# Data brief: formation energies of crystals of space group P4/mmm

Below are formation energies of 8 crystals of space group P4/mmm. None of the values is measured. They were computed in GPAW with PBEsol. The mean atomic mass is not a calculated result. It follows from the formula.

```
crystal    formation energy (eV/atom)  mean atomic mass (u)
AgPb                           0.0932                   158
InPbSe2                       -0.4568                   120
SnPb3S4                       -0.5258                   109
TaNbTl2O6                     -2.1474                    78
NbGa2Ni9                      -0.3550                    63
La2AlBiO6                     -2.3761                    61
Al3Co2Rh                      -0.7498                    50
Ba2NbAlO6                     -2.9798                    49
```

No crystal here exceeds AgPb in formation energy, at 0.0932 eV/atom. None falls below Ba2NbAlO6, at -2.9798 eV/atom. The formation energy and the mean atomic mass tend to rise together. Crystals with a higher formation energy mostly have a higher mean atomic mass. NbGa2Ni9 and SnPb3S4 form an exception. NbGa2Ni9 has a higher formation energy (-0.3550 eV/atom against -0.5258 eV/atom). Its mean atomic mass is lower all the same (63 u against 109 u). A mean formation energy of -2.5011 eV/atom holds for the 3 crystals that contain oxygen. The remaining ones average -0.3988 eV/atom.